### Notes on minimum direct gap and ionisation energy of films that contain lithium

Below are the minimum direct gap and ionisation energy for 8 films that contain lithium. All values are my own calculations, done with PBE+D3 in CP2K. I did not relax the structures with the method used for these numbers. They were relaxed with PBE first.

```
crystal           crystal structure    film  minimum direct gap (eV)  ionisation energy (eV)
Na3Li3Sb2(11-20)               P3m1   5.1 Å                    0.474                    2.46
LiCuO(110)                   I4/mmm  12.0 Å                    1.621                    3.93
Li2O(111)              antifluorite  21.4 Å                    3.350                    4.13
LiGaAsI(11-20)                  R3m   6.2 Å                    0.904                    5.02
NaLiAl2S4(11-20)               P3m1   9.6 Å                    2.236                    5.83
CsLiBr2(100)                 P4/nmm   7.8 Å                    4.019                    5.85
Cs2LiCl3(110)                  Cmcm   4.2 Å                    4.528                    5.87
Li4SiGeS6(010)                   Cm  17.7 Å                    2.409                    6.03
```

The ionisation energy ranges from 2.46 eV for Na3Li3Sb2(11-20) to 6.03 eV for Li4SiGeS6(010). On the whole, the ionisation energy is higher where the minimum direct gap is larger. I note Li2O(111) against NaLiAl2S4(11-20) as an exception: the minimum direct gap is 3.350 eV vs. 2.236 eV, so the minimum direct gap of Li2O(111) is larger, while its ionisation energy, 4.13 eV, is lower than the 5.83 eV I get for NaLiAl2S4(11-20).